## Data set of crystals that contain indium: density and volume per atom

The table below gives density and volume per atom for 11 crystals that contain indium, calculated with PBEsol using VASP. The mean atomic mass is included for reference. It follows from the formula and involves no calculation of the crystal.

| crystal | structure | mean atomic mass (u) | density (g/cm³) | volume per atom (Å³) |
|---|---|---|---|---|
| Y6AlInN8 | C2/m | 49 | 6.13 | 13.3 |
| In2CS | R-3m | 68 | 6.84 | 16.6 |
| Ga3In5N8 | Cmm2 | 56 | 6.72 | 13.8 |
| CsKInAgBr6 | F-43m | 87 | 4.52 | 32.1 |
| Mg2InB6 | P6/mmm | 25 | 4.23 | 10.0 |
| GaInCd4Ag2Se8 | Amm2 | 93 | 5.70 | 27.0 |
| GaIn5As6 | Pmm2 | 91 | 5.54 | 27.3 |
| InAlN2 | Pmn2_1 | 42 | 5.54 | 12.7 |
| Al2Ga3InP6 | Cm | 47 | 3.71 | 21.0 |
| InNi2SbO6 | R3 | 45 | 6.84 | 10.9 |
| In2AsP | P4/nmm | 84 | 6.48 | 21.5 |

The volume per atom ranges from 10.0 Å³ for Mg2InB6 to 32.1 Å³ for CsKInAgBr6. Across the table, a larger volume per atom tends to go with a higher mean atomic mass. CsKInAgBr6 and GaInCd4Ag2Se8 are an example where the tendency fails: the volume per atom of CsKInAgBr6 is larger (32.1 Å³ against 27.0 Å³), and still its mean atomic mass, 87 u, is lower than the 93 u found for GaInCd4Ag2Se8.